Calculated density, mean nearest-neighbour distance and longitudinal speed of sound of crystals of space group C2/m that contain copper

In this exercise we examine 21 crystals of space group C2/m that contain copper. The table reports their density, mean nearest-neighbour distance and longitudinal speed of sound, each calculated with EAM as implemented in LAMMPS.

```
crystal   density (g/cm³)  mean nearest-neighbour distance (Å)  longitudinal speed of sound (km/s)
CoCuAu2              14.9                                2.678                                3.74
Cu2AgPt              13.1                                2.636                                3.74
Co2Cu4Ag              9.0                                2.530                                4.24
Co2Cu2Ag              9.1                                2.574                                4.34
Al2Cu2Pt              9.0                                2.631                                4.38
NiCu2Pt              13.5                                2.508                                4.39
CuAgPd2              10.9                                2.709                                4.42
CoCuAg2               9.6                                2.717                                4.48
Cu6Ag                 9.1                                2.545                                4.64
Ta4Co7Cu             12.7                                2.533                                4.69
CoCu5                 8.9                                2.539                                4.77
CoCu3                 8.9                                2.532                                4.79
CoCu2                 8.9                                2.520                                4.82
NiCu6                 8.9                                2.538                                4.94
NiCu4                 8.9                                2.533                                4.99
Co2Cu                 8.8                                2.495                                5.19
Co3Cu                 8.8                                2.505                                5.30
CoNi2Cu               8.9                                2.496                                5.49
Al3Cu4                6.2                                2.578                                5.96
Ti2CuMo9              9.0                                2.698                                6.06
Al5Cu                 3.5                                2.802                                6.44
```

In most cases, the crystals whose density is higher are those whose longitudinal speed of sound is lower. Consider, as a counterexample, Ta4Co7Cu and Co2Cu4Ag. The density is 12.7 g/cm³ for Ta4Co7Cu and 9.0 g/cm³ for Co2Cu4Ag, whereas the longitudinal speed of sound is 4.69 km/s and 4.24 km/s, so the longitudinal speed of sound of Ta4Co7Cu is higher despite its higher density.